Below are the substitution energy, distance to the site's neighbours and change in volume per atom of 8 point defects in crystals that contain germanium. The values come from PBE calculations done in GPAW, not from measurement.

| crystal | crystal structure | defect | substitution energy (eV) | mean distance to neighbours (Å) | change in volume (%) |
|---|---|---|---|---|---|
| GeSn | P3m1 | Sb-doped, cell of 24 atoms | 0.1 | 2.78 | 2.44 |
| Zr2SiGeO8 | I-4 | Ta-doped, cell of 24 atoms | 3.5 | 2.18 | -1.19 |
| Ge | P6_3/mmc | B-doped, cell of 32 atoms | 1.1 | 2.19 | -3.64 |
| SiGe | Cm | Al-doped, cell of 32 atoms | 0.6 | 2.47 | 0.61 |
| TiPtGe | half-Heusler | Co-doped, cell of 24 atoms | 1.0 | 2.47 | -1.88 |
| Si2Ge | Cm | C-doped, cell of 36 atoms | 1.4 | 2.02 | -3.74 |
| BeGeAs2 | R3m | Ga-doped, cell of 28 atoms | -0.1 | 2.49 | 2.94 |
| Co4Si3Ge | R3 | Pt-doped, cell of 32 atoms | 0.5 | 2.65 | 1.99 |

As a rule, the distance to the site's neighbours tends to be smaller where the substitution energy is higher. Compare Sb-doped GeSn and Ga-doped BeGeAs2: Sb-doped GeSn has a higher substitution energy, 0.1 eV against -0.1 eV, and still its distance to the site's neighbours of 2.78 Å is larger than the 2.49 Å of Ga-doped BeGeAs2.